Listed below are 13 crystals of two elements together with their longitudinal speed of sound and elastic constant C33. Each value comes from a calculation with PBEsol in Quantum ESPRESSO.

| crystal | longitudinal speed of sound (km/s) | C33 (GPa) |
|---|---|---|
| NbN (I4_1md) | 8.98 | 654.17 |
| ZrN (NiAs type) | 7.99 | 544.03 |
| VRh (P4/mmm) | 6.47 | 406.82 |
| TaMo (P4/nmm) | 5.22 | 376.06 |
| VPd (P4/mmm) | 6.19 | 360.06 |
| ScOs2 (P6_3/mmc) | 4.89 | 321.23 |
| RhTe (NiAs type) | 4.54 | 233.83 |
| Sc4C3 (R-3m) | 7.38 | 184.50 |
| LaCu5 (P6/mmm) | 4.46 | 174.62 |
| CdO (wurtzite) | 4.33 | 100.71 |
| MgS (wurtzite) | 6.26 | 77.18 |
| Na3Sb (P6_3/mmc) | 3.68 | 48.08 |
| SnO2 (I-42d) | 2.31 | 12.33 |

The longitudinal speed of sound and the elastic constant C33 mostly move in the same direction. A crystal with a higher longitudinal speed of sound usually also has a higher elastic constant C33. Comparing Sc4C3 with TaMo shows an exception. The longitudinal speed of sound of Sc4C3 is higher (7.38 km/s against 5.22 km/s), while its elastic constant C33 is lower (184.50 GPa against 376.06 GPa). A further exception appears for MgS and RhTe. Although the longitudinal speed of sound of MgS (6.26 km/s) is higher than that of RhTe (4.54 km/s), the elastic constant C33 of MgS, 77.18 GPa, is lower than the 233.83 GPa found for RhTe. Two crystals with nearly equal longitudinal speed of sound are VPd (6.19 km/s) and MgS (6.26 km/s). Their elastic constant C33 still differs clearly: 360.06 GPa for VPd, 77.18 GPa for MgS.